For 6 films that contain calcium, the table gives work function and mean nearest-neighbour distance. Everything in it was computed with LDA in GPAW.

```
crystal         crystal structure                    film  work function (eV)  mean nearest-neighbour distance (Å)
CaZnBeGe2(100)             P4/nmm                   6.1 Å                4.41                                2.486
CaBe2Ge2(100)              P4/nmm                   7.9 Å                4.13                                2.412
CaHfSi2(010)                 Amm2                   8.0 Å                3.84                                2.592
CaHfPt2(010)                 Amm2                   8.5 Å                3.84                                2.690
SrCaSi2(100)                    –  9 Å, Ca at the surface                3.60                                2.746
CaSn(010)                    Cmcm                  11.3 Å                2.74                                3.041
```

The largest mean nearest-neighbour distance here belongs to CaSn(010), at 3.041 Å. The smallest mean nearest-neighbour distance belongs to CaBe2Ge2(100), at 2.412 Å. As a rule, a larger work function goes along with a smaller mean nearest-neighbour distance in this table, though it doesn't hold for every pair. CaZnBeGe2(100) and CaBe2Ge2(100) go against it. The work function of CaZnBeGe2(100) is larger than that of CaBe2Ge2(100) (4.41 eV and 4.13 eV), but the mean nearest-neighbour distance of CaZnBeGe2(100) is larger: 2.486 Å compared with 2.412 Å.